For 9 crystals of three elements, the formation energy, minimum direct gap and effective electron mass were calculated at the PBEsol level using VASP 6.6.1. The results are collected in the following table.

```
crystal   structure  formation energy (eV/atom)  minimum direct gap (eV)  electron mass (mₑ)
SrCdF4       P4/nmm                      -3.049                      3.8                0.57
ZnHgS2           Cm                      -0.464                      0.5                0.07
CdPtF6         R-3m                      -1.587                      2.5                1.24
GeSnO4           C2                      -1.508                      2.5                0.51
K4CdAs2        R-3m                      -0.392                      0.7                0.23
K5AuAs2    P6_3/mmc                      -0.421                      0.4                0.23
Ca2Nb2O7     Cmc2_1                      -3.036                      3.1                1.25
SrCu2O2    I4_1/amd                      -1.424                      1.8                0.30
Y2ZrO5         Pnma                      -3.598                      3.9                0.56
```

A higher formation energy mostly goes with a smaller minimum direct gap in this table. An exception: K4CdAs2 has a higher formation energy than ZnHgS2 (-0.392 eV/atom and -0.464 eV/atom), but the minimum direct gap of K4CdAs2, 0.7 eV, is larger than that of ZnHgS2, 0.5 eV.

Of the crystals in the table, 4 contain oxygen. Their mean formation energy is -2.391 eV/atom, against -1.183 eV/atom for the others. The highest formation energy in the table belongs to K4CdAs2, with -0.392 eV/atom. The lowest belongs to Y2ZrO5, with -3.598 eV/atom.